Below are elastic constant C33 and Young's modulus of 12 crystals of four elements. All values were calculated with SevenNet-l3i5 in SevenNet.

| crystal | C33 (GPa) | Young's modulus (GPa) |
|---|---|---|
| HfVCN (R3m) | 504 | 385.97 |
| Ti2NbCN2 (I4mm) | 475 | 377.31 |
| TiAl2PbO6 (P-3m1) | 291 | 136.81 |
| ZrGe2SnO6 (P4/mmm) | 286 | 148.88 |
| ZrTiSn2O6 (P4/mmm) | 282 | 189.18 |
| Ba3TiSn2O9 (P-3m1) | 278 | 229.32 |
| Co2Ni2RuSi10 (R3m) | 229 | 79.87 |
| Mg2ZnHgO4 (P4mm) | 124 | 90.71 |
| SrSc2HfGe2 (I4mm) | 99 | 66.55 |
| Cd4Te2SeS (P4/mmm) | 95 | 62.13 |
| Ga4Sb2AsP (R3m) | 89 | 63.83 |
| AlGaIn2Sb4 (P-4m2) | 49 | 38.97 |

Elastic constant C33 ranges from 49 GPa for AlGaIn2Sb4 to 504 GPa for HfVCN. Crystals with a higher elastic constant C33 mostly have a higher Young's modulus as well. TiAl2PbO6 does not fit this trend. Its elastic constant C33 is higher than that of Ba3TiSn2O9 (291 GPa against 278 GPa), yet its Young's modulus is lower (136.81 GPa against 229.32 GPa).